### Shear modulus, Poisson's ratio and elastic constant C12 of selected crystals that contain strontium

Below are 11 crystals that contain strontium with their shear modulus, Poisson's ratio and elastic constant C12. The values come from MACE-MPA-0 calculations in MACE 0.3.16.

```
crystal	shear modulus (GPa)	Poisson's ratio	C12 (GPa)
Sr2NbAgO6 (Fm-3m)	22	0.416	121.8
SrCaNb2O6 (P4/mmm)	68	0.333	97.8
SrZn2SbAs (P3m1)	18	0.329	30.8
SrO2 (I4/mmm)	40	0.290	52.5
SrZrRu2Si2 (P4mm)	46	0.287	78.8
Sr2ScRuO6 (Fm-3m)	76	0.283	85.3
SrCaO2 (P-3m1)	48	0.283	76.0
Sr2ZrNbO6 (P4/m)	75	0.280	96.1
Sr3Hf2TaO9 (P4/mmm)	89	0.274	79.2
BaSrTiNbO6 (F-43m)	89	0.268	99.1
Sr2TiGeO6 (Fm-3m)	111	0.228	103.7
```

The shear modulus tends to fall as the Poisson's ratio rises. SrCaNb2O6 and SrO2 go against this: SrCaNb2O6 has the higher Poisson's ratio (0.333 against 0.290), yet its shear modulus is higher (68 GPa against 40 GPa). A similar Poisson's ratio need not mean a similar shear modulus: SrCaNb2O6 and SrZn2SbAs have Poisson's ratios of 0.333 and 0.329 but shear moduli of 68 GPa and 18 GPa. Sr2NbAgO6 has the highest Poisson's ratio in the table (0.416) and Sr2TiGeO6 the lowest (0.228). Averaged over the 4 crystals that contain niobium, the Poisson's ratio is 0.324, against 0.282 for the rest.